### Status of the surface energy, work function and density of states near the Fermi level calculations for films with (11-20) faces that contain palladium

In this round I calculated surface energy, work function and density of states near the Fermi level for 7 films with (11-20) faces that contain palladium using VASP with LDA, and I list the values here.

| crystal | crystal structure | film | surface energy (J/m²) | work function (eV) | DOS within 0.2 eV of the Fermi level (states/eV per atom) |
|---|---|---|---|---|---|
| AuPd(11-20) | R-3m | 7.0 Å | 1.820 | 5.29 | 0.789 |
| NiPd(11-20) | R-3m | 5.3 Å | 2.312 | 5.13 | 1.764 |
| CoPdO2(11-20) | R-3m | 4.2 Å | 1.980 | 5.03 | 0.877 |
| Ni2PdPtSi2(11-20) | P3m1 | 3.9 Å | 1.803 | 4.93 | 0.679 |
| ZnPd(11-20) | R-3m | 8.5 Å | 1.690 | 4.88 | 0.367 |
| Al3NiPd(11-20) | P3m1 | 6.1 Å | 1.752 | 4.81 | 0.437 |
| PdSb(11-20) | NiAs type | 4.1 Å | 0.845 | 4.38 | 0.572 |

As far as I can see, the surface energy tends to follow the density of states near the Fermi level: where the density of states near the Fermi level is higher, the surface energy is usually higher too. I note an exception in PdSb(11-20) compared with ZnPd(11-20): its density of states near the Fermi level is higher (0.572 states/eV per atom versus 0.367 states/eV per atom), while its surface energy is lower (0.845 J/m² versus 1.690 J/m²). Among these results, ZnPd(11-20) has the lowest density of states near the Fermi level (0.367 states/eV per atom) and NiPd(11-20) the highest density of states near the Fermi level (1.764 states/eV per atom).